### Results for crystals of space group I4_1/amd: effective hole mass, band gap and static permittivity

The effective hole mass, band gap and static permittivity of 7 crystals of space group I4_1/amd were obtained from PBE calculations performed with VASP and are collected in the table.

\begin{tabular}{lrrr}
\hline
crystal & hole mass (mₑ) & band gap (eV) & static relative permittivity \\
\hline
CaCu2O2 & 0.636 & 1.587 & 45.8 \\
TiO2 & 1.478 & 2.095 & 59.5 \\
NbBO4 & 1.903 & 2.649 & 18.1 \\
BiVO4 & 0.885 & 2.649 & 49.2 \\
ZrTiO4 & 3.211 & 3.359 & 25.9 \\
TaBO4 & 1.886 & 3.455 & 15.2 \\
HfSiO4 & 2.381 & 5.319 & 12.5 \\
\hline
\end{tabular}

The extremes of the static permittivity are given by TiO2 with 59.5 at the upper end and by HfSiO4 with 12.5 at the lower end. The static permittivity and the band gap are found to change in opposite directions in most cases. A departure from this tendency is seen for TiO2 and CaCu2O2. Although the static permittivity of TiO2 (59.5) is higher than that of CaCu2O2 (45.8), its band gap is larger, at 2.095 eV against 1.587 eV.